Below are 20 crystals of space group P4mm. For each, density and mean nearest-neighbour distance were computed with PET-OMat-S in UPET.

```
crystal      density (g/cm³)  mean nearest-neighbour distance (Å)
BaTiO3                   5.7                                 2.09
Nb3Mo3CN5                8.5                                 2.18
TiNbCr2N2                6.9                                 2.04
LaB5P                    4.5                                 1.87
YSc4AlN6                 4.5                                 2.16
Hf2Si2PCl                7.8                                 2.64
Al6CoRhRu4               7.6                                 2.57
Na2Al2SiSn               2.9                                 2.83
ZnAlCd                   5.9                                 2.71
Ta2CrRuN2               12.9                                 2.12
Fe6CoNi2Pd               8.6                                 2.49
In4Cu3Sn                 7.9                                 2.89
NiPtGe2                 11.0                                 2.47
ZnCoNiSn                 9.0                                 2.60
SrSc2Si2                 2.4                                 2.74
Zn2HgSbP                 6.3                                 2.64
Mn3Co3Ni2N2              7.5                                 2.02
Ta3NbS10                 3.3                                 2.33
Fe2Co3Cu3                8.7                                 2.48
Sc2V2SiGe                4.8                                 2.63
```

The highest density belongs to Ta2CrRuN2 (12.9 g/cm³), and the lowest density to SrSc2Si2 (2.4 g/cm³). Across these rows, density and mean nearest-neighbour distance vary without a clear pattern. Compare Al6CoRhRu4 (density 7.6 g/cm³, mean nearest-neighbour distance 2.57 Å) with Mn3Co3Ni2N2 (density 7.5 g/cm³, mean nearest-neighbour distance 2.02 Å). The density is nearly equal, the mean nearest-neighbour distance is not. Averaged over the 3 crystals that contain scandium, the density is 3.9 g/cm³. Over all other crystals it is 7.4 g/cm³.